We calculated the formation energy and minimum direct gap for 15 crystals that contain aluminium using PBE in CP2K 2026.2, and the results are gathered in the table. The mean atomic mass in the table is taken from the formula, not from the calculations.

```json
[
  {"crystal": "Al2GaInSb4", "structure": "Pmm2", "formation energy (eV/atom)": -0.17, "mean atomic mass (u)": 90.69, "minimum direct gap (eV)": 0.286},
  {"crystal": "Al3In2Sb2As3", "structure": "Cm", "formation energy (eV/atom)": -0.26, "mean atomic mass (u)": 77.89, "minimum direct gap (eV)": 0.393},
  {"crystal": "AlGa4AsN6", "structure": "P3m1", "formation energy (eV/atom)": -0.35, "mean atomic mass (u)": 38.74, "minimum direct gap (eV)": 0.797},
  {"crystal": "Al12BiSb2As3P6", "structure": "P1", "formation energy (eV/atom)": -0.43, "mean atomic mass (u)": 49.45, "minimum direct gap (eV)": 0.778},
  {"crystal": "Al2InAsP2", "structure": "P3m1", "formation energy (eV/atom)": -0.46, "mean atomic mass (u)": 50.94, "minimum direct gap (eV)": 1.436},
  {"crystal": "ScAl2InN4", "structure": "P3m1", "formation energy (eV/atom)": -0.98, "mean atomic mass (u)": 33.72, "minimum direct gap (eV)": 1.609},
  {"crystal": "Cs2Al2SO3", "structure": "R-3m", "formation energy (eV/atom)": -2.20, "mean atomic mass (u)": 49.98, "minimum direct gap (eV)": 3.498},
  {"crystal": "NaNbAl2O6", "structure": "P4mm", "formation energy (eV/atom)": -2.32, "mean atomic mass (u)": 26.59, "minimum direct gap (eV)": 0.523},
  {"crystal": "SrAl2SnO6", "structure": "Imm2", "formation energy (eV/atom)": -2.44, "mean atomic mass (u)": 35.63, "minimum direct gap (eV)": 1.363},
  {"crystal": "LuAl2BiO6", "structure": "P4/mmm", "formation energy (eV/atom)": -2.46, "mean atomic mass (u)": 53.39, "minimum direct gap (eV)": 2.808},
  {"crystal": "ZnAl2O4", "structure": "R3m", "formation energy (eV/atom)": -2.47, "mean atomic mass (u)": 26.19, "minimum direct gap (eV)": 2.590},
  {"crystal": "NbAlO4", "structure": "I-4m2", "formation energy (eV/atom)": -2.71, "mean atomic mass (u)": 30.65, "minimum direct gap (eV)": 1.753},
  {"crystal": "Sc2AlGaO6", "structure": "R-3", "formation energy (eV/atom)": -2.87, "mean atomic mass (u)": 28.26, "minimum direct gap (eV)": 4.636},
  {"crystal": "LuScAl2O6", "structure": "R32", "formation energy (eV/atom)": -3.19, "mean atomic mass (u)": 36.99, "minimum direct gap (eV)": 4.025},
  {"crystal": "YAlO3", "structure": "Pnma", "formation energy (eV/atom)": -3.33, "mean atomic mass (u)": 32.78, "minimum direct gap (eV)": 5.781}
]
```

Looking down the table, you will see that a lower formation energy mostly comes with a larger minimum direct gap, although not in every case. Al2InAsP2 runs against this trend. Its minimum direct gap is larger than that of NaNbAl2O6 (1.436 eV against 0.523 eV), yet its formation energy is higher (-0.46 eV/atom against -2.32 eV/atom). There is also an exception in Cs2Al2SO3 relative to NbAlO4. Its minimum direct gap of 3.498 eV is larger than the 1.753 eV of NbAlO4, but its formation energy of -2.20 eV/atom is higher than NbAlO4's -2.71 eV/atom.